The table below lists the interlayer binding energy and mean nearest-neighbour distance of 9 sheets that contain selenium, all calculated with PET-MAD-S 1.6+D3(BJ) in UPET.

```
crystal                      form  binding energy of the two layers (J/m²)  mean nearest-neighbour distance (Å)
SnSe2        parallel, Se over Se                                     0.17                                 2.71
Sc2Te2Se     parallel, Te over Se                                     0.22                                 2.78
HfSeS         parallel, S over Se                                     0.23                                 2.58
ZrSeS      turned 180°, S over Zr                                     0.33                                 2.61
MoTeSe    turned 180°, Se over Mo                                     0.44                                 2.60
GaInSe2   turned 180°, Se over Ga                                     0.29                                 2.56
InSe      turned 180°, Se over In                                     0.29                                 2.64
Bi2Te2Se     parallel, Te over Se                                     0.33                                 3.05
SnSeS        parallel, Se over Se                                     0.28                                 2.63
```

If you compare mean nearest-neighbour distance with interlayer binding energy row by row, no consistent trend shows up.